**Calculated outward shift of the neighbours and defect formation energy for cadmium vacancies in crystals that contain oxygen**

The numbers below are calculated, not measured: outward shift of the neighbours and defect formation energy for 8 cadmium vacancies in crystals that contain oxygen, obtained with PET-OMat-S in UPET 0.3.1.

```
crystal    crystal structure                                      defect  mean outward shift of neighbours (Å)  defect formation energy (eV)
CdO                rock salt                Cd vacancy, cell of 31 atoms                                 0.166                          3.50
Mg2ZnCdO4               P3m1                Cd vacancy, cell of 31 atoms                                 0.123                          4.46
Cd2GeSnO6                 R3  Cd vacancy (site 2 of 2), cell of 39 atoms                                 0.061                          4.76
MgCdSn2O6                 R3                Cd vacancy, cell of 39 atoms                                 0.073                          5.32
ZnCdO2                  P3m1  Cd vacancy (site 2 of 3), cell of 35 atoms                                 0.164                          4.36
CdSiSnO5                C2/c                Cd vacancy, cell of 47 atoms                                 0.108                          4.92
MgZnCd2O4                 Pm  Cd vacancy (site 2 of 2), cell of 31 atoms                                 0.238                          4.60
GaInCdO4                Imma                Cd vacancy, cell of 27 atoms                                 0.096                          5.13
```

On the whole, defect formation energy and outward shift of the neighbours move in opposite directions here. Where the defect formation energy is higher, the outward shift of the neighbours is usually smaller. For the Cd vacancy in MgZnCd2O4 and the Cd vacancy in ZnCdO2, the defect formation energy is 4.60 eV and 4.36 eV, and the outward shift of the neighbours is 0.238 Å and 0.164 Å. Here the crystal with the higher defect formation energy has the larger outward shift of the neighbours, against the tendency.

If you take the 3 entries that contain tin, their outward shift of the neighbours averages 0.081 Å. For the others the average is 0.157 Å. In this set, the Cd vacancy in MgZnCd2O4 has the largest outward shift of the neighbours, 0.238 Å, and the Cd vacancy in Cd2GeSnO6 the smallest, 0.061 Å.

These are neutral defects, with energies given for exchange of atoms with the pure elements.